# Point defects in crystals that contain chlorine: gap between filled and empty levels, maximum atomic spin moment, substitution energy and change in volume per atom

The 6 point defects in crystals that contain chlorine in the following table were each treated with PBE+D3(BJ) in the unnamed plane-wave code, and the table shows the calculated gap between filled and empty levels, maximum atomic spin moment, substitution energy and change in volume per atom.

```
crystal	crystal structure	defect	gap between filled and empty levels (eV)	max. spin moment of an atom (μB)	substitution energy (eV)	change in volume (%)
MgZnCl4	C2/m	Bi-doped, +1.6% biaxial strain in the (100) plane, cell of 36 atoms	0.70	0.291	4.889	1.3
SbI3Cl8	P-1	O-doped, cell of 36 atoms	0.35	0.332	0.965	-1.5
Cd2BrCl3	P3m1	O-doped, cell of 24 atoms	0.29	0.789	1.937	-1.4
HfTiCl8	P2	Nb-doped, cell of 40 atoms	0.04	0.489	1.852	0.7
ZrPCl	P3m1	O-doped, +2.4% biaxial strain in the (0001) plane, cell of 27 atoms	0.00	0.089	-0.233	-0.9
CdCl2	P-4m2	In-doped, cell of 24 atoms	0.00	0.218	0.934	1.2
```

The substitution energy and the gap between filled and empty levels broadly move together. A crystal with a higher substitution energy will usually have a larger gap between filled and empty levels, though not always. The trend does not hold everywhere. Compare O-doped Cd2BrCl3 and O-doped SbI3Cl8, with a substitution energy of 1.937 eV and 0.965 eV respectively. Although O-doped Cd2BrCl3 has the higher substitution energy, its gap between filled and empty levels of 0.29 eV is smaller than the 0.35 eV found for O-doped SbI3Cl8. The substitution energy ranges from -0.233 eV for O-doped ZrPCl to 4.889 eV for Bi-doped MgZnCl4.